How crystals that contain nitrogen compare in longitudinal speed of sound, Debye temperature, formation energy and shear modulus

Each of the 10 crystals that contain nitrogen in this table has its longitudinal speed of sound, Debye temperature, formation energy and shear modulus from a SevenNet-l3i5+D3(BJ) calculation run in SevenNet.

| crystal | longitudinal speed of sound (km/s) | elastic Debye temperature (K) | formation energy (eV/atom) | shear modulus (GPa) |
|---|---|---|---|---|
| Sc8AlGaN10 (R-3m) | 8.953 | 762.63 | −1.8290 | 119 |
| AlNO4 (P3_221) | 6.633 | 551.25 | −1.0537 | 37 |
| ZrSi5N8 (R-3m) | 10.595 | 981.41 | −1.0350 | 172 |
| ScInN2 (Fd-3m) | 6.780 | 533.24 | −0.9668 | 88 |
| Mg4SiGe3N8 (P1) | 8.164 | 671.29 | −0.8797 | 86 |
| RbGaH8N4 (P4/n) | 3.248 | 290.11 | −0.4357 | 9 |
| AlGa2As3N6 (Cm) | 5.460 | 399.92 | −0.2441 | 40 |
| NaN3 (R-3m) | 4.730 | 271.63 | −0.2335 | 7 |
| Ga3In2As4N (R3m) | 3.998 | 236.59 | −0.1530 | 22 |
| LiCdN (P2_1/c) | 3.996 | 277.32 | −0.0177 | 21 |

The highest shear modulus in the table belongs to ZrSi5N8, at 172 GPa, and the lowest shear modulus to NaN3, at 7 GPa. Sorting the table by shear modulus reveals a broad trend: crystals with a higher shear modulus mostly have a higher longitudinal speed of sound too. One pair that goes against it is LiCdN and NaN3. Although LiCdN has the higher shear modulus, 21 GPa compared with 7 GPa, its longitudinal speed of sound of 3.996 km/s is lower than the 4.730 km/s of NaN3.